Results for films that contain manganese: net spin moment per atom, surface energy and density of states near the Fermi level

The table below covers 14 films that contain manganese. Its columns give the net spin moment per atom, surface energy and density of states near the Fermi level. None of these values was measured. They come from PBE calculations in GPAW.

| crystal | crystal structure | film | net moment per atom (μB) | surface energy (J/m²) | DOS within 0.2 eV of the Fermi level (states/eV per atom) |
|---|---|---|---|---|---|
| MnO(110) | rock salt | 6.3 Å | 2.427 | 1.08 | 0.57 |
| MnFeNi2(110) | Pmmm | 6.3 Å | 1.988 | 1.91 | 0.88 |
| MnCo2Au(110) | Pmm2 | 4.3 Å | 1.933 | 1.87 | 0.91 |
| MnBi(10-10) | NiAs type | 14.9 Å | 1.772 | 0.65 | 0.49 |
| Mn2As(001) | P4/nmm | 19.0 Å | 1.707 | 1.21 | 0.89 |
| MnGa(110) | P4/mmm | 7.7 Å | 1.337 | 1.43 | 0.83 |
| MnP(100) | Pnma | 5.2 Å | 1.201 | 2.37 | 0.76 |
| MnGe(001) | P2_13 | 7.1 Å | 1.199 | 1.32 | 0.71 |
| MnFeGe2(001) | P2_1 | 4.7 Å | 1.183 | 1.10 | 0.64 |
| MnGaCo2(110) | Heusler | 6.1 Å | 1.173 | 2.10 | 0.92 |
| MnZnPd2(110) | Pmmm | 4.5 Å | 1.134 | 1.21 | 0.43 |
| MnGaGe(100) | P4/nmm | 3.9 Å | 1.065 | 1.11 | 0.63 |
| Mn2Al5(100) | P4/mbm | 8.8 Å | 0.671 | 1.57 | 0.55 |
| NbMn(010) | Cmmm | 6.8 Å | 0.581 | 1.93 | 0.99 |

Compare the surface energy with the density of states near the Fermi level. On the whole, a higher surface energy comes with a higher density of states near the Fermi level. The tendency does not always hold. For MnP(100) the surface energy is 2.37 J/m², for MnCo2Au(110) it is 1.87 J/m². The density of states near the Fermi level of MnP(100) is 0.76 states/eV per atom, which is lower than the 0.91 states/eV per atom of MnCo2Au(110). NbMn(010) has the highest density of states near the Fermi level in the table, at 0.99 states/eV per atom. MnZnPd2(110) has the lowest density of states near the Fermi level, at 0.43 states/eV per atom.